Crystals that contain lutetium: densities of states near the Fermi level

The table gives calculated densities of states near the Fermi level for 10 crystals that contain lutetium. The calculations were done in SIESTA at the PW91 level. The mean atomic mass in the table is not a calculated result, since it follows directly from the formula.

```
crystal    structure  mean atomic mass (u)  DOS within 0.2 eV of the Fermi level (states/eV per atom)
LuIn3     Cu3Au type                129.86                                                      0.408
LuCdGe        P6_3mc                120.00                                                      0.355
LuIn2Ge       P4/mmm                119.31                                                      0.403
LuGaIn2       P4/mmm                118.58                                                      0.397
LuPdGe        P6_3mc                118.01                                                      0.696
LuS        rock salt                103.52                                                      0.422
Lu2MgAl      Heusler                100.31                                                      0.591
LuAl2    cubic Laves                 76.31                                                      0.589
LuAl3     Cu3Au type                 63.98                                                      0.326
LuH2        fluorite                 59.00                                                      0.195
```

The density of states near the Fermi level ranges from 0.195 states/eV per atom for LuH2 up to 0.696 states/eV per atom for LuPdGe. In this table we could not see any clear relation between the mean atomic mass and the density of states near the Fermi level. The mean atomic mass is almost the same for LuCdGe (120.00 u) and LuPdGe (118.01 u), while the density of states near the Fermi level differs clearly: 0.355 states/eV per atom against 0.696 states/eV per atom.